### A table of Debye temperature and Young's modulus for crystals of three elements

For this part of the report we calculated the Debye temperature and Young's modulus of 9 crystals of three elements using PBEsol in VASP, and the results are collected in the table.

```
crystal,structure,elastic Debye temperature (K),Young's modulus (GPa)
KAuF4,I4/mcm,182.55,26.5
HgCN2,R-3m,179.72,33.6
Mg2Cd3Te5,I-4m2,166.07,35.0
Ba3PN,Pm-3m,249.52,68.4
SrCaH4,Pmc2_1,457.23,73.6
La3TlC,Pm-3m,239.36,91.2
MgZn3F8,Immm,435.36,104.0
YGaAu,P6_3/mmc,282.88,134.2
ScAlO3,Imma,729.28,236.2
```

The Debye temperature ranges from 166.07 K for Mg2Cd3Te5 up to 729.28 K for ScAlO3. Most of the time, the crystals whose Debye temperature is higher are also the ones whose Young's modulus is higher. KAuF4 and Mg2Cd3Te5 depart from this pattern. The Debye temperature is higher for KAuF4 (182.55 K) than for Mg2Cd3Te5 (166.07 K), yet the Young's modulus of KAuF4, at 26.5 GPa, is lower than the 35.0 GPa found for Mg2Cd3Te5.